A survey of sheets that contain selenium: computed band gap and electron affinity

Calculations with CP2K at the LDA level supply the band gap and electron affinity of the 9 sheets that contain selenium assembled in the table.

| crystal | form | band gap (eV) | electron affinity (eV) |
|---|---|---|---|
| InBiSe3 | 2 layers | 0.3 | 5.35 |
| Bi2Se3 | parallel, Se over a deeper Se | 0.4 | 5.26 |
| Zr3Se2S4 | single layer | 0.6 | 5.49 |
| ScBiTe2Se | single layer | 0.7 | 4.96 |
| Ge8Te5Se3 | single layer | 0.7 | 3.55 |
| Sb4Se3S3 | 2 layers | 0.8 | 4.35 |
| Al2TeSe | 3 layers | 1.2 | 4.02 |
| AlSe | 5 layers | 1.2 | 3.67 |
| GeAsSe | 2 layers | 1.7 | 3.86 |

In most of these crystals a larger electron affinity is matched by a smaller band gap, although this holds as a tendency rather than a rule. One departure from the trend concerns Al2TeSe and Ge8Te5Se3. Although the electron affinity of Al2TeSe is larger, at 4.02 eV compared with 3.55 eV, its band gap is larger, 1.2 eV against 0.7 eV.